For 9 films with (10-10) faces that contain arsenic, the mean nearest-neighbour distance, ionisation energy, electron affinity and band gap were computed with PBEsol using VASP 6.6.1, and the results are given in the table.

```
crystal          crystal structure                     film  mean nearest-neighbour distance (Å)  ionisation energy (eV)  electron affinity (eV)  band gap (eV)
Li6SbAs(10-10)                R-3m                    3.9 Å                               2.4935                   2.446                     2.2           0.25
Ga3SbAs2(10-10)                  –  10 Å, Sb at the surface                               2.4669                   4.157                     4.0           0.20
AlAs(10-10)               wurtzite                   17.4 Å                               2.4368                   5.348                     3.9           1.47
NaSrAs(10-10)                P-62m                    6.7 Å                               2.9402                   2.964                     2.7           0.31
InAs(10-10)               wurtzite                   11.2 Å                               2.6069                   4.884                     4.3           0.57
Al4As3N(10-10)                   –   14 Å, N at the surface                               2.2536                   4.823                     3.9           0.90
Ga3Sb2As(10-10)                  –  11 Å, As at the surface                               2.5362                   4.788                     4.2           0.55
Al4As3P(10-10)                   –   14 Å, P at the surface                               2.3973                   5.495                     4.0           1.50
GaAs(10-10)                      –  10 Å, As at the surface                               2.4233                   4.945                     4.0           0.97
```

Among these crystals, Al4As3P(10-10) shows the largest band gap (1.50 eV), while Ga3SbAs2(10-10) shows the smallest (0.20 eV). A larger band gap tends to go with a higher ionisation energy, although the relation is not strict. Compared with Ga3SbAs2(10-10), Li6SbAs(10-10) has a larger band gap (0.25 eV versus 0.20 eV) but a lower ionisation energy (2.446 eV versus 4.157 eV), contrary to the general pattern. A mean band gap of 1.29 eV is found for the 3 crystals that contain aluminium, against 0.47 eV for all others in the table.